# Minimum direct gaps calculated for crystals that contain zinc

For this part of the report, 11 crystals that contain zinc were calculated with PBE in CP2K, and their minimum direct gaps are given in the table. The atomic positions and cell shapes came from an earlier relaxation with PBEsol. The column with the mean atomic mass was added from the formulas and was not an output of the calculations.

```
crystal     structure  mean atomic mass (u)  minimum direct gap (eV)
ZnSiS3             Cc                  37.9                     2.60
Zn2MoSiO7          Cm                  33.3                     2.36
MgZnO2             Cm                  30.4                     1.97
ZnGeN2         P2_1/c                  41.5                     1.72
MgZnTe2           R3m                  86.2                     1.25
MgZn2O3          P3m1                  33.8                     1.25
ZnSnO3            R3c                  46.4                     1.24
Ca2ZnN2        I4/mmm                  34.7                     1.09
Zn5HgS6          P3m1                  60.0                     1.00
LiZnSb         P6_3mc                  64.7                     0.41
ZnCdBi4Se8         C2                 117.5                     0.36
```

I found that a larger minimum direct gap usually went together with a lower mean atomic mass. An exception to this was MgZnTe2: its minimum direct gap (1.25 eV) was larger than that of Ca2ZnN2 (1.09 eV), but its mean atomic mass (86.2 u) was higher than that of Ca2ZnN2 (34.7 u). ZnSiS3 and MgZnO2 likewise went against the tendency. In our results ZnSiS3 showed the larger minimum direct gap (2.60 eV versus 1.97 eV) together with a higher mean atomic mass (37.9 u versus 30.4 u). MgZnTe2 and ZnSnO3 had almost the same minimum direct gap (1.25 eV and 1.24 eV), but their mean atomic mass differed clearly, at 86.2 u and 46.4 u. At the top end, the minimum direct gap of ZnSiS3 was 2.60 eV. At the bottom end was ZnCdBi4Se8, with a minimum direct gap of 0.36 eV.